For 12 crystals of space group P6_3mc that contain sulfur, the band gaps were computed with HSE06@PBE, using GPAW. The results are given in the table. We took the structures as relaxed with PBEsol and did not relax them again. Keep in mind that the mean atomic mass is taken from the formula and is not an outcome of the calculations.

| crystal | band gap (eV) | mean atomic mass (u) |
|---|---|---|
| CdHgS2 | 1.12 | 94 |
| ZnPbS2 | 1.30 | 84 |
| Cd4HgS5 | 1.57 | 81 |
| Cd2SeS | 1.58 | 84 |
| MgHgS2 | 1.72 | 72 |
| CdZnS2 | 2.43 | 60 |
| Zn2SeS | 2.63 | 60 |
| K6ZnS4 | 3.05 | 39 |
| ZnS | 3.45 | 49 |
| Mg2SeS | 3.75 | 40 |
| ZnBeS2 | 3.95 | 35 |
| MgS | 4.50 | 28 |

The band gap is largest for MgS (4.50 eV) and smallest for CdHgS2 (1.12 eV). Crystals with a higher mean atomic mass mostly have a smaller band gap, though this is a tendency and not a strict rule. Compare Cd2SeS with Cd4HgS5. Although Cd2SeS has the higher mean atomic mass (84 u versus 81 u), its band gap of 1.58 eV is larger than the 1.57 eV of Cd4HgS5. The mean band gap is 1.47 eV for the 3 crystals that contain mercury and 2.96 eV for all others.